# Computed change in volume per atom and maximum atomic spin moment for copper-doped crystals

The following table gives the change in volume per atom and maximum atomic spin moment of 12 copper-doped crystals, as calculated with PBE in VASP.

| crystal | crystal structure | defect | change in volume (%) | max. spin moment of an atom (μB) |
|---|---|---|---|---|
| MnCoSb | half-Heusler | Cu-doped, cell of 24 atoms | 1.494 | 3.404 |
| MnCoSb4 | P2/m | Cu-doped, cell of 24 atoms | 1.345 | 2.391 |
| FeNiB | Amm2 | Cu-doped, cell of 24 atoms | 0.547 | 2.085 |
| NiMoSi | half-Heusler | Cu-doped, cell of 24 atoms | 0.512 | 1.168 |
| Ni7Pt | Fm-3m | Cu-doped, cell of 32 atoms | 0.227 | 0.771 |
| ZnWO4 | P2/c | Cu-doped, cell of 24 atoms | 0.004 | 0.617 |
| ZnCdO2 | P3m1 | Cu-doped, cell of 32 atoms | -0.111 | 0.575 |
| Co2NiSiGe | P-6m2 | Cu-doped, +1.5% biaxial strain in the (0001) plane, cell of 30 atoms | -0.151 | 0.598 |
| FeNi3 | Cu3Au type | Cu-doped, cell of 32 atoms | -0.185 | 2.897 |
| MgCdTeS | P3m1 | Cu-doped, +1% biaxial strain in the (0001) plane, cell of 36 atoms | -0.356 | 0.226 |
| MgTe | wurtzite | Cu-doped, cell of 36 atoms | -1.343 | 0.218 |
| MgZn2Cd2O5 | R3m | Cu-doped, cell of 30 atoms | -2.485 | 0.547 |

The change in volume per atom ranged from -2.485 % for Cu-doped MgZn2Cd2O5 to 1.494 % for Cu-doped MnCoSb. Crystals with a larger maximum atomic spin moment generally also had a larger change in volume per atom. A comparison of Cu-doped FeNi3 and Cu-doped Ni7Pt gave a contrary result: Cu-doped FeNi3 had a larger maximum atomic spin moment (2.897 μB, against 0.771 μB for Cu-doped Ni7Pt), but its change in volume per atom was smaller (-0.185 %, against 0.227 %). Separating the 3 crystals that contain magnesium from the others gave a mean change in volume per atom of -1.395 % for the former and 0.409 % for the latter.